The band gap and electron affinity of 15 films that contain indium were obtained from PBE calculations performed with GPAW 26.7.0 with local orbitals and are collected in the table.

\begin{tabular}{lrrrr}
\hline
crystal & crystal structure & film & band gap (eV) & electron affinity (eV) \\
\hline
CaAl2InAs(11-20) & P3m1 & 4.4 Å & 0.579 & 3.56 \\
Ga2In3As5(010) & Cm & 6.4 Å & 0.488 & 4.37 \\
In2Sb2Te5Se(010) & Cm & 4.3 Å & 1.621 & 3.39 \\
In2AsN(11-20) & P3m1 & 3.9 Å & 1.395 & 3.48 \\
GaInSbAs(11-20) & R3m & 4.4 Å & 1.276 & 3.56 \\
In2Se3(100) & Imm2 & 4.2 Å & 1.887 & 3.61 \\
In2SbP(11-20) & R3m & 8.9 Å & 0.917 & 3.81 \\
InCuO2(11-20) & R-3m & 5.0 Å & 0.287 & 4.26 \\
AlGaIn2As4(010) & Cm & 6.3 Å & 0.487 & 4.48 \\
GaInSb2(11-20) & P3m1 & 9.1 Å & 0.992 & 3.63 \\
AlInSbP(11-20) & P3m1 & 8.5 Å & 0.956 & 3.77 \\
InAuAsCl(100) & Pmn2\_1 & 4.1 Å & 1.107 & 4.32 \\
In6BiSb3P2(11-20) & – & 7 Å, P at the surface & 0.429 & 4.25 \\
GaIn2Sb3(100) & I-4m2 & 4.6 Å & 0.821 & 3.78 \\
InAs(110) & zinc blende & 13.1 Å & 0.556 & 4.19 \\
\hline
\end{tabular}

The band gap and the electron affinity are found to change in opposite directions in most cases. A departure from this tendency is seen for InAuAsCl(100) and CaAl2InAs(11-20). Although the band gap of InAuAsCl(100) (1.107 eV) is larger than that of CaAl2InAs(11-20) (0.579 eV), its electron affinity is larger, at 4.32 eV against 3.56 eV. The extremes of the electron affinity are given by AlGaIn2As4(010) with 4.48 eV at the upper end and by In2Sb2Te5Se(010) with 3.39 eV at the lower end.